The table holds 16 nitrogen-doped crystals with their gap between filled and empty levels and distance to the site's neighbours, all calculated with r2SCAN using the unnamed code.

\begin{tabular}{lrrrr}
\hline
crystal & crystal structure & defect & gap between filled and empty levels (eV) & mean distance to neighbours (Å) \\
\hline
Ag4SO & P-43m & N-doped, cell of 24 atoms & 0.000 & 2.0162 \\
MgCr2O4 & I4\_1/amd & N-doped, cell of 28 atoms & 0.512 & 1.9607 \\
Cu3AsS4 & Pmn2\_1 & N-doped, cell of 32 atoms & 0.000 & 1.9302 \\
SrSnO3 & Imma & N-doped, cell of 40 atoms & 1.240 & 2.0940 \\
SiC & P6\_3mc & N-doped, cell of 48 atoms & 0.000 & 1.9166 \\
AlHO2 & Pa-3 & N-doped, cell of 32 atoms & 1.999 & 1.4057 \\
Al2Ga2As3P & P-4m2 & N-doped, cell of 32 atoms & 0.847 & 2.0167 \\
Ta2O5 & Cmmm & N-doped, +1.5\% biaxial strain in the (001) plane, cell of 28 atoms & 1.921 & 1.9938 \\
Zn4SiSnO8 & F-43m & N-doped, cell of 56 atoms & 0.000 & 1.7795 \\
GaAlP2 & R3m & N-doped, cell of 28 atoms & 0.887 & 1.9608 \\
Al4SbAs2P & P-42m & N-doped, cell of 64 atoms & 0.781 & 2.0242 \\
ZnS & zinc blende & N-doped, cell of 32 atoms & 0.000 & 1.9535 \\
In4SeS3 & Pm & N-doped, cell of 32 atoms & 0.000 & 2.1199 \\
Sn3Te2Se & P-3m1 & N-doped, cell of 24 atoms & 0.000 & 2.8980 \\
Ga3InP4 & Amm2 & N-doped, cell of 32 atoms & 0.538 & 2.0976 \\
AlIn5As2P4 & Cm & N-doped, cell of 36 atoms & 0.621 & 2.1912 \\
\hline
\end{tabular}

The distance to the site's neighbours hardly separates N-doped SrSnO3 from N-doped In4SeS3 (2.0940 Å against 2.1199 Å), while the gap between filled and empty levels does: 1.240 eV against 0.000 eV. I checked whether the gap between filled and empty levels tracks the distance to the site's neighbours, and in this set it does not in any clear way. Mean gap between filled and empty levels: 0.000 eV over the 4 crystals that contain sulfur, 0.779 eV over all others.